## Computed density of states at the Fermi level and lattice parameter a for crystals of the CdI2 type

Using VASP at the PBEsol level, I obtained the density of states at the Fermi level and lattice parameter a of 11 crystals of the CdI2 type, as listed below.

| crystal | DOS at the Fermi level (states/eV per atom) | a (Å) |
|---|---|---|
| AuPd2 | 1.540 | 2.79 |
| VCr2 | 1.079 | 2.71 |
| NbCo2 | 1.132 | 2.65 |
| Co2Ru | 1.387 | 2.55 |
| VFe2 | 1.364 | 2.49 |
| VMn2 | 1.197 | 2.51 |
| In2Au | 0.341 | 3.49 |
| Cu2Au | 0.295 | 2.74 |
| Ag2Au | 0.263 | 2.88 |
| VCo2 | 1.350 | 2.50 |
| MnCo2 | 1.565 | 2.41 |

In this table In2Au has the largest lattice parameter a, 3.49 Å, and MnCo2 the smallest, 2.41 Å. Crystals with a larger lattice parameter a mostly have a lower density of states at the Fermi level. I note an exception in AuPd2 and VMn2: AuPd2 has the larger lattice parameter a (2.79 Å, against 2.51 Å for VMn2), while its density of states at the Fermi level of 1.540 states/eV per atom is higher than the 1.197 states/eV per atom of VMn2. The same happens for Co2Ru and VCo2. Of the two, Co2Ru has the larger lattice parameter a (2.55 Å, compared with 2.50 Å for VCo2), and still its density of states at the Fermi level, 1.387 states/eV per atom, is higher than the 1.350 states/eV per atom I get for VCo2. The lattice parameter a is nearly the same for VCr2 and Cu2Au (2.71 Å and 2.74 Å), yet their densities of states at the Fermi level differ clearly: 1.079 states/eV per atom and 0.295 states/eV per atom.